**Films that contain aluminium: surface energy, band gap, mean nearest-neighbour distance and density of states near the Fermi level**

Each row holds one of 9 films that contain aluminium, with its surface energy, band gap, mean nearest-neighbour distance and density of states near the Fermi level as calculated by LDA in GPAW 26.7.0.

```
crystal         crystal structure    film  surface energy (J/m²)  band gap (eV)  mean nearest-neighbour distance (Å)  DOS within 0.2 eV of the Fermi level (states/eV per atom)
NbAlRu2(110)               P4/mmm   6.5 Å                  2.652           0.00                                 2.57                                                        0.8
Ta2NbAl9(100)                C2/m  20.4 Å                  1.908           0.00                                 2.66                                                        0.3
Al2CoCu(110)               P4/mmm   8.0 Å                  1.869           0.00                                 2.41                                                        0.5
Al3CoAu(11-20)               P3m1   6.1 Å                  1.698           0.00                                 2.42                                                        0.5
AlAu2(110)                 I4/mmm   9.4 Å                  0.975           0.00                                 2.71                                                        0.3
Al2Au(111)           antifluorite   3.5 Å                  1.056           0.00                                 2.50                                                        0.4
Al4CuRh(100)                 I422  11.9 Å                  1.800           0.00                                 2.47                                                        0.4
NaAlSi(100)                P4/nmm  10.2 Å                  0.754           0.00                                 2.67                                                        0.2
Al2Ru(110)           antifluorite   8.2 Å                  1.754           0.00                                 2.46                                                        0.6
```

The data show a tendency for the mean nearest-neighbour distance to fall as the density of states near the Fermi level rises, so crystals with a higher density of states near the Fermi level mostly show a smaller mean nearest-neighbour distance. Compare NbAlRu2(110) with Al2CoCu(110): NbAlRu2(110) has a higher density of states near the Fermi level (0.8 states/eV per atom against 0.5 states/eV per atom), and still its mean nearest-neighbour distance is larger (2.57 Å against 2.41 Å). AlAu2(110) has the largest mean nearest-neighbour distance in the table, at 2.71 Å, and Al2CoCu(110) has the smallest, at 2.41 Å.